**Minimum direct gap, electron affinity and ionisation energy for a set of films with (100) faces that contain oxygen**

The calculations used TPSS in VASP and cover 10 films with (100) faces that contain oxygen. For each, the table gives the minimum direct gap, electron affinity and ionisation energy. All structures were first relaxed with r2SCAN, a method other than the one used here.

```
crystal	crystal structure	film	minimum direct gap (eV)	electron affinity (eV)	ionisation energy (eV)
SiGeO4(100)	Cmmm	6.1 Å	3.60	4.65	8.2
HfO2(100)	rutile	12.0 Å	4.26	3.44	7.7
HfSnO4(100)	P2_1/m	11.3 Å	2.33	4.61	6.9
ThSO(100)	P4/nmm	3.9 Å	3.65	3.09	6.6
SrCaTi2O6(100)	I-42m	10.8 Å	2.67	3.56	6.2
SrZrO3(100)	Pnma	8.7 Å	3.70	2.09	5.8
LaLuO3(100)	P2_1/m	11.9 Å	3.54	1.73	5.2
CuBiSeO(100)	P4/nmm	7.8 Å	0.58	3.63	4.2
CsRbO2(100)	Imm2	10.5 Å	1.04	0.89	1.9
RbO(100)	Immm	4.2 Å	1.04	0.81	1.8
```

SiGeO4(100) shows the largest electron affinity, 4.65 eV. At the other end, RbO(100) has the smallest electron affinity, 0.81 eV. The electron affinity mostly increases with the ionisation energy, so a higher ionisation energy usually means a larger electron affinity. ThSO(100) and CuBiSeO(100) run against this tendency. ThSO(100) has the higher ionisation energy of the two (6.6 eV against 4.2 eV), yet its electron affinity is smaller (3.09 eV against 3.63 eV).